Films that contain aluminium: calculated work function and density of states near the Fermi level

For each of 12 films that contain aluminium, the work function and density of states near the Fermi level were calculated using PBE as implemented in SIESTA, and the results are collected in the following table. The structures employed here were taken from earlier relaxations performed with PBEsol.

| crystal | crystal structure | film | work function (eV) | DOS within 0.2 eV of the Fermi level (states/eV per atom) |
|---|---|---|---|---|
| ZrAl3(100) | I4/mmm | 4.0 Å | 3.62 | 0.677 |
| Nb2Al(11-20) | P6_3/mmc | 4.6 Å | 4.23 | 0.947 |
| TiAlCoCu(110) | P4mm | 7.9 Å | 3.94 | 0.717 |
| Al4Ag3(11-20) | R3m | 4.4 Å | 4.22 | 0.371 |
| TaNbAl6(010) | C2/m | 7.7 Å | 4.06 | 0.566 |
| AlCuAg(010) | Imm2 | 7.9 Å | 3.83 | 0.301 |
| TiAl2W3C2(11-20) | P3m1 | 7.5 Å | 3.68 | 0.603 |
| Nb2Al3Ga3(100) | – | 8 Å, Ga at the surface | 4.13 | 0.651 |
| GaAl3As4(11-20) | P-3m1 | 9.3 Å | 5.10 | 0.341 |
| Ti2Al3Co(110) | P4mm | 4.1 Å | 3.70 | 1.155 |
| TiAl(010) | C2/m | 13.2 Å | 3.11 | 0.717 |
| TiAlCoNi(110) | P4mm | 4.1 Å | 4.12 | 0.800 |

The data do not reveal any clear connection between the density of states near the Fermi level and the work function.